# A comparison of density, formation energy and shear modulus across crystals of three elements

The table below lists the density, formation energy and shear modulus of 9 crystals of three elements, all calculated with MACE-MPA-0 in MACE.

\begin{tabular}{lrrr}
\hline
crystal & density (g/cm³) & formation energy (eV/atom) & shear modulus (GPa) \\
\hline
Ta3Nb3Si4 (Amm2) & 10.043 & -0.626 & 127.5 \\
Ta3As2P (Imm2) & 11.918 & -0.619 & 124.0 \\
NbW2Mo3 (Amm2) & 12.804 & -0.051 & 120.9 \\
Fe2Ni3Pt2 (I4/mmm) & 12.537 & -0.063 & 82.2 \\
MgPbO3 (R3c) & 7.426 & -1.757 & 64.3 \\
LuTaO4 (C2) & 9.109 & -3.411 & 59.9 \\
KTe2O6 (Fd-3m) & 4.478 & -1.345 & 48.6 \\
Fe3WSb4 (P2/m) & 9.324 & 0.220 & 48.0 \\
Ge5Sn2Pb3 (C2) & 6.607 & 0.162 & 14.1 \\
\hline
\end{tabular}

The highest shear modulus in the table belongs to Ta3Nb3Si4 (127.5 GPa), and the lowest to Ge5Sn2Pb3 (14.1 GPa). A higher density generally goes along with a higher shear modulus in this set.

Not every pair follows this pattern. Although NbW2Mo3 has a higher density than Ta3Nb3Si4, 12.804 g/cm³ versus 10.043 g/cm³, its shear modulus of 120.9 GPa is lower than that of Ta3Nb3Si4, which is 127.5 GPa. If we separate the 3 crystals that contain tantalum from the rest, their mean shear modulus is 103.8 GPa, against 63.0 GPa for the others.